We calculated the degree of spin polarisation near the Fermi level and volume per atom of 16 crystals that contain cobalt with PBEsol, using VASP. The results are listed below.

| crystal | structure | degree of spin polarisation (%) | volume per atom (Å³) |
|---|---|---|---|
| AlCoAg | half-Heusler | 70.29 | 16.462 |
| CoS2 | Pnnm | 28.20 | 13.617 |
| CoPt | P2/m | 57.09 | 12.947 |
| CdFeCo2 | P4/mmm | 47.03 | 12.652 |
| Co2PtRh | P3m1 | 25.18 | 12.651 |
| Fe2Co3Pt3 | P-4m2 | 43.03 | 12.556 |
| Co3Rh3Ru2 | P3m1 | 21.21 | 12.518 |
| Al2Co2Cu3 | R3m | 49.23 | 11.985 |
| Co5IrWMo | Amm2 | 2.11 | 11.736 |
| Co4Pd | I4/mmm | 71.27 | 11.305 |
| CoNi2Ru | R3m | 22.91 | 11.247 |
| Fe4Co | C2/m | 12.44 | 10.973 |
| CoNi2Cu3 | Cm | 71.80 | 10.931 |
| Fe2Co3 | C2/m | 42.10 | 10.725 |
| FeCo3 | P2/m | 57.23 | 10.594 |
| FeCo2Ni3 | C2/m | 71.31 | 10.504 |

No clear trend links the degree of spin polarisation near the Fermi level to the volume per atom across these crystals. The degree of spin polarisation near the Fermi level is highest for CoNi2Cu3, at 71.80 %, and lowest for Co5IrWMo, at 2.11 %.